# Band gap and effective electron mass of crystals that contain oxygen

We calculate the band gap and effective electron mass of 7 crystals that contain oxygen with SCAN, using VASP 6.6.1, and collect the results in the table below. A relaxation with PBEsol provides the crystal structures used here. Unlike the other columns, the mean atomic mass comes directly from the formula rather than from the calculations. Whether each of these crystals can actually be made lies outside what these calculations show, and some exist only on paper.

```
crystal	structure	band gap (eV)	electron mass (mₑ)	mean atomic mass (u)
Li2NbSbO6	P4/mmm	1.670	0.3	32.5
YNbPb2O6	Fm-3m	2.571	0.3	69.2
Lu2ZnO4	I4/mmm	0.920	0.3	68.5
ScAlGa2O6	Cm	4.045	0.4	30.7
TiSn2Pb3O9	Pm	2.309	0.5	70.1
CaHf2PbO6	P4/mmm	3.351	0.7	70.0
ScAlO3	R32	5.041	1.9	24.0
```

In most cases, the crystal with the larger band gap also has the larger effective electron mass. The tendency does not hold for YNbPb2O6 and TiSn2Pb3O9. With a band gap of 2.571 eV, YNbPb2O6 exceeds TiSn2Pb3O9 (2.309 eV) in this respect, but its effective electron mass of 0.3 mₑ is smaller than that of TiSn2Pb3O9, which is 0.5 mₑ. Of all crystals listed, ScAlO3 shows the largest band gap, at 5.041 eV, while Lu2ZnO4 shows the smallest, at 0.920 eV.